Here are 20 crystals that contain tungsten. For each I give the Young's modulus, transverse speed of sound, density and maximum zone-centre phonon frequency without LO shift as I calculated them at the MACE-MPA-0 level with MACE 0.3.16.

```
crystal    structure  Young's modulus (GPa)  transverse speed of sound (km/s)  density (g/cm³)  max. phonon at Γ, no LO shift (cm⁻¹)
ZrWSi4          F222                 267.50                              3.87             7.18                                374.70
V5WN6           C2/m                 285.82                              3.68             7.94                                453.41
WMoSi4      I4_1/amd                 460.63                              4.85             8.02                                402.58
NbW2Si5Ge         Cm                 387.10                              4.22             8.82                                376.47
Al2FeCo4W       R-3m                 172.10                              2.62             9.07                                325.53
Hf3WO8          C2/m                 208.71                              2.91             9.24                                706.23
Nb4WC2N3       P-6m2                 414.38                              4.07             9.44                                603.03
VWAs2          P-3m1                 298.67                              3.41            10.29                                268.83
Nb2WMo2         Fmm2                 232.21                              2.77            11.16                                233.43
NbWMo2          P2/m                 294.37                              3.04            11.89                                238.74
HfVWC2           R3m                 261.24                              2.85            12.07                                619.81
HfW3Si3Ge         Pm                 181.27                              2.36            12.09                                408.31
CrWN          P4/nmm                 198.99                              2.40            12.65                                456.10
Ta6WB7          C2/m                 520.36                              3.97            13.33                                664.30
HfW2MoN4       P-3m1                 424.44                              3.45            13.74                                576.89
ZrW5N6          C2/m                 247.47                              2.55            13.78                                654.09
W3MoC4          Imm2                 586.06                              4.02            14.08                                659.66
Ta2WN3            P3                 204.57                              2.24            14.76                                478.81
Hf2W            Fmmm                  99.53                              1.54            15.15                                133.72
TaIrWMo        F-43m                 116.79                              1.55            16.90                                186.27
```

I get the highest transverse speed of sound for WMoSi4 (4.85 km/s) and the lowest transverse speed of sound for Hf2W (1.54 km/s). As far as I can see, transverse speed of sound and Young's modulus tend to rise together here.

ZrWSi4 and VWAs2 don't fit the trend. Although ZrWSi4 has the higher transverse speed of sound (3.87 km/s versus 3.41 km/s), its Young's modulus is lower: 267.50 GPa against 298.67 GPa. The 4 crystals that contain silicon have a mean transverse speed of sound of 3.82 km/s. For the others it is 2.94 km/s.